### Computed volume per atom and density of states near the Fermi level for crystals that contain hafnium

PBEsol calculations performed in VASP 6.6.1 provide the volume per atom and density of states near the Fermi level of the 10 crystals that contain hafnium collected here.

| crystal | structure | volume per atom (Å³) | DOS within 0.2 eV of the Fermi level (states/eV per atom) |
|---|---|---|---|
| Hf2Nb3CN4 | Cm | 11.0 | 0.362 |
| HfTiN2 | P4/nmm | 10.5 | 0.379 |
| Hf2TaNbC4 | Pmmm | 12.2 | 0.395 |
| Sr2HfMoN4 | C2/m | 13.1 | 0.452 |
| HfMo2N3 | Immm | 10.6 | 0.455 |
| HfRuPb2O6 | P4/mmm | 13.0 | 0.476 |
| Hf3Ru3BiAs2 | P3 | 17.0 | 0.476 |
| Zr5HfAgAu2 | Fmm2 | 20.4 | 0.583 |
| Hf6Ga2Re | P-62m | 19.3 | 1.011 |
| Hf2VRu | P4/mmm | 16.7 | 1.281 |

A higher density of states near the Fermi level is, for most entries, accompanied by a larger volume per atom. The trend does not hold for HfMo2N3 and Hf2TaNbC4. Although the density of states near the Fermi level of HfMo2N3, 0.455 states/eV per atom, is higher than that of Hf2TaNbC4, 0.395 states/eV per atom, the volume per atom of HfMo2N3 (10.6 Å³) is smaller than that of Hf2TaNbC4 (12.2 Å³). Among the entries, 4 crystals contain nitrogen. Their mean volume per atom is 11.3 Å³, against 16.4 Å³ for the rest of the table.